### Point defects in crystals that contain silicon, density of states near the Fermi level, maximum shift of a host atom and defect formation energy from calculation

Calculations with PBE in VASP give the density of states near the Fermi level, maximum shift of a host atom and defect formation energy of the 12 point defects in crystals that contain silicon shown in the table.

```
crystal,crystal structure,defect,DOS within 0.4 eV of the Fermi level (states/eV per atom),max. shift of a host atom (Å),defect formation energy (eV)
ZrTiSi2,Pmn2_1,"Si interstitial, cell of 33 atoms",0.434,0.322,3.51
Si7C,P-43m,"Si vacancy (next to 4 Si), cell of 31 atoms",0.130,0.462,2.01
PdPtSi2,P2_1/m,"Pt-on-Pd antisite, cell of 32 atoms",0.272,0.047,-0.23
NiPtSi,half-Heusler,"Ni vacancy, cell of 23 atoms",0.444,0.037,1.13
Pt2Si,I4/mmm,"Si vacancy, cell of 23 atoms",0.313,0.035,2.56
ZnIr2Si2,P-3m1,"Ir vacancy, cell of 29 atoms",0.349,0.657,1.62
TaPt4MoSi6,Pm,"Mo-on-Pt antisite (site 2 of 4), cell of 24 atoms",0.406,0.116,2.10
TiTaSi2C4,P3m1,"O interstitial, cell of 33 atoms",0.172,0.097,-1.58
Ta3NbSiC3,Immm,"Ta vacancy (next to 5 C and 1 Si), cell of 31 atoms",0.384,2.332,1.00
TiSi2,Fddd,"Si vacancy, cell of 35 atoms",0.459,0.110,2.46
ZrTa3Si2,Pmc2_1,"Zr-on-Ta antisite (next to 4 Si, 7 Ta and 4 Zr), cell of 24 atoms",0.576,0.044,-0.30
WSi2,I4/mmm,"O interstitial, −2.4% biaxial strain in the (001) plane, cell of 28 atoms",0.206,0.238,2.98
```

- Among these crystals the density of states near the Fermi level is highest for the Zr-on-Ta antisite in ZrTa3Si2 (0.576 states/eV per atom) and lowest for the Si vacancy in Si7C (0.130 states/eV per atom).
- Here density of states near the Fermi level gives no clear indication of maximum shift of a host atom.
- For the 3 crystals that contain carbon, the mean density of states near the Fermi level is 0.229 states/eV per atom, against 0.384 states/eV per atom for the others.

Defect energies are for neutral defects, with atoms exchanged with the pure elements.